### Calculated mean nearest-neighbour distance and surface energy of films that contain nickel

The mean nearest-neighbour distance and surface energy shown here for 8 films that contain nickel come from MACE-MPA-0 calculations run in MACE 0.3.16.

```
crystal          crystal structure    film  mean nearest-neighbour distance (Å)  surface energy (J/m²)
Al3CoNi2(10-10)              P-3m1   7.0 Å                                2.410                  1.948
Al2Ni(100)                    C2/m   6.4 Å                                2.537                  1.056
Ni3Pd2(001)                   Immm  20.3 Å                                2.511                  1.611
Ti2Ni2SiGe(010)             P2_1/m   3.7 Å                                2.356                  2.031
Fe3Ni2Pt(100)                 Pmma   3.6 Å                                2.447                  2.031
FeNi2Pt(110)                  Imma   6.3 Å                                2.533                  1.789
VCo2NiSi2(100)              Pmn2_1   5.4 Å                                2.294                  2.348
LaNi2As2(100)               P4/nmm   4.2 Å                                2.473                  0.883
```

Among these, Al2Ni(100) has the largest mean nearest-neighbour distance (2.537 Å) and VCo2NiSi2(100) has the smallest mean nearest-neighbour distance (2.294 Å). The surface energy and the mean nearest-neighbour distance mostly move in opposite directions, so a higher surface energy usually means a smaller mean nearest-neighbour distance. FeNi2Pt(110) and LaNi2As2(100) go against the trend. With 1.789 J/m² against 0.883 J/m², FeNi2Pt(110) has the higher surface energy, yet its mean nearest-neighbour distance of 2.533 Å is larger than the 2.473 Å of LaNi2As2(100).